Calculations with r2SCAN, carried out in the unnamed plane-wave code, give the minimum direct gap and ionisation energy of the 9 films with (100) faces listed below.

| crystal | crystal structure | film | minimum direct gap (eV) | ionisation energy (eV) |
|---|---|---|---|---|
| YSc4N5(100) | C2/m | 14.1 Å | 0.582 | 3.888 |
| Sc3Al2N5(100) | C2/m | 13.9 Å | 1.601 | 4.625 |
| TiS2(100) | Pca2_1 | 12.2 Å | 0.960 | 4.845 |
| SrCu2SiS4(100) | I-42m | 12.3 Å | 1.800 | 4.907 |
| InAg2BS4(100) | I-4 | 13.9 Å | 1.645 | 5.232 |
| ZnHgSe2(100) | Pna2_1 | 7.2 Å | 1.401 | 5.774 |
| NbGaO4(100) | I-4m2 | 5.7 Å | 2.260 | 6.744 |
| Sc2O3(100) | C2/m | 22.5 Å | 4.311 | 6.813 |
| NbAlO4(100) | P2_1 | 4.9 Å | 3.589 | 7.943 |

Sc2O3(100) has the largest minimum direct gap in the table, 4.311 eV, and YSc4N5(100) the smallest minimum direct gap, 0.582 eV. Where the minimum direct gap is larger, the ionisation energy is mostly higher too. An exception to the tendency is found in SrCu2SiS4(100) and ZnHgSe2(100), where the minimum direct gap is larger for SrCu2SiS4(100) (1.800 eV versus 1.401 eV) while the ionisation energy of SrCu2SiS4(100) is lower (4.907 eV versus 5.774 eV). Taken on their own, the 3 crystals that contain oxygen give a mean minimum direct gap of 3.387 eV, against 1.331 eV for the rest.